**Crystals of space group Fm-3m: net spin moment per atom and mean nearest-neighbour distance**

The table lists net spin moment per atom and mean nearest-neighbour distance for 8 crystals of space group Fm-3m. All values are calculated with PBEsol in VASP 6.6.1.

```
crystal    net moment per atom (μB)  mean nearest-neighbour distance (Å)
La2TiCuO6                       0.1                                2.086
La2TiCoO6                       0.1                                2.082
Cs3ErBr6                        0.3                                3.113
Cs2MnH6                         0.3                                1.985
K2ReCl6                         0.3                                2.595
CaLaCo2O6                       0.4                                2.026
FeMo3                           0.5                                2.646
AlCo3                           1.0                                2.422
```

Mean nearest-neighbour distance and net spin moment per atom show no clear relation in this table.